### Results for crystals of space group P-3m1 that contain platinum: density, lattice parameter a and band gap

The density, lattice parameter a and band gap in this table rest on calculations with SCAN in VASP 6.6.1 and cover 11 crystals of space group P-3m1 that contain platinum. Unlike the other columns, the mean atomic mass follows directly from the formula, not from the calculations.

| crystal | density (g/cm³) | mean atomic mass (u) | a (Å) | band gap (eV) |
|---|---|---|---|---|
| Al3Pt2 | 10.0 | 94.22 | 4.18 | 0.00 |
| Pt3Si2 | 13.7 | 128.28 | 4.05 | 0.00 |
| Ag2PtF6 | 7.7 | 58.31 | 5.61 | 2.29 |
| PdPtTe2 | 10.9 | 139.18 | 4.16 | 0.00 |
| Cs2PtF6 | 5.8 | 63.88 | 6.20 | 3.35 |
| K2PtF6 | 5.0 | 43.03 | 5.73 | 3.23 |
| Ni2PtSi6 | 6.4 | 53.44 | 3.92 | 0.00 |
| Ga3Pt2 | 12.5 | 119.87 | 4.19 | 0.00 |
| Na2PtF6 | 5.5 | 39.45 | 5.57 | 2.95 |
| Rb2PtF6 | 5.6 | 53.33 | 5.92 | 3.31 |
| K2PtC2 | 4.2 | 59.46 | 5.15 | 0.92 |

The band gap climbs steadily along Na2PtF6 2.95 eV, K2PtF6 3.23 eV, Rb2PtF6 3.31 eV, Cs2PtF6 3.35 eV, where a single element descends its group. Crystals with a larger lattice parameter a tend to have a larger band gap as well, though not in every case. Compared with Na2PtF6, Ag2PtF6 has a larger lattice parameter a (5.61 Å against 5.57 Å) and still a band gap that is smaller (2.29 eV against 2.95 eV). Averaged over the 5 crystals that contain fluorine, the band gap is 3.03 eV. The remaining crystals average 0.15 eV.